Calculated density and mean nearest-neighbour distance for 16 crystals with the bcc structure follow. Method: MEAM, program: LAMMPS 22 Jul 2025.

| crystal | density (g/cm³) | mean nearest-neighbour distance (Å) |
|---|---|---|
| W | 19.3 | 2.74 |
| Pt | 22.0 | 2.67 |
| Rh | 11.9 | 2.65 |
| Ni | 8.9 | 2.42 |
| Ca | 1.5 | 3.82 |
| Ag | 10.9 | 2.78 |
| Nb | 8.6 | 2.86 |
| Y | 4.5 | 3.50 |
| Ti | 4.6 | 2.83 |
| Mg | 1.8 | 3.10 |
| Ir | 21.4 | 2.69 |
| Pd | 12.5 | 2.64 |
| Cu | 9.1 | 2.47 |
| Al | 2.7 | 2.79 |
| Zr | 6.6 | 3.10 |
| Mo | 10.2 | 2.73 |

At the top of the mean nearest-neighbour distance range is Ca with 3.82 Å. At the bottom is Ni with 2.42 Å. The table shows mean nearest-neighbour distance falling as density rises. Crystals with a higher density mostly have a smaller mean nearest-neighbour distance. Compare W and Ni: density is 19.3 g/cm³ and 8.9 g/cm³, mean nearest-neighbour distance is 2.74 Å and 2.42 Å. So W has the higher density but the larger mean nearest-neighbour distance. A further case runs against the trend. Cu has a density of 9.1 g/cm³ and a mean nearest-neighbour distance of 2.47 Å, while Ir has 21.4 g/cm³ and 2.69 Å, so Ir has the higher density of the two, yet its mean nearest-neighbour distance is larger.